For 9 crystals that contain oxygen, I calculated the minimum direct gap, volume per atom and formation energy with r2SCAN, using the unnamed code. The values are collected below. Unlike the other columns, the mean atomic mass is taken from the formula rather than from any calculation.

| crystal | minimum direct gap (eV) | volume per atom (Å³) | formation energy (eV/atom) | mean atomic mass (u) |
|---|---|---|---|---|
| SnPb3O4 (I4mm) | 2.35 | 20.314 | -1.296 | 101 |
| Zn2SnO3 (P3m1) | 0.67 | 14.229 | -1.334 | 50 |
| MgZn3O4 (P4/mmm) | 3.31 | 9.620 | -1.892 | 36 |
| Mg2CdWO6 (Imm2) | 2.19 | 14.898 | -2.167 | 44 |
| BaSrGe2O6 (P4/mmm) | 0.90 | 11.504 | -2.371 | 47 |
| HfSi3O8 (P-4m2) | 5.30 | 19.684 | -3.078 | 33 |
| HfTi3O8 (P-4m2) | 2.82 | 10.148 | -3.309 | 38 |
| NaLaTi2O6 (Cmmm) | 2.43 | 11.636 | -3.315 | 35 |
| BaAlBO3F2 (P-62c) | 7.35 | 12.113 | -3.453 | 33 |

Of the crystals listed, BaAlBO3F2 has the largest minimum direct gap, at 7.35 eV, while Zn2SnO3 has the smallest, at 0.67 eV. The minimum direct gap and the mean atomic mass broadly move in opposite directions. Crystals with a larger minimum direct gap mostly have a lower mean atomic mass. An exception is SnPb3O4: its minimum direct gap (2.35 eV) is larger than that of BaSrGe2O6 (0.90 eV), yet its mean atomic mass (101 u) is higher than that of BaSrGe2O6 (47 u).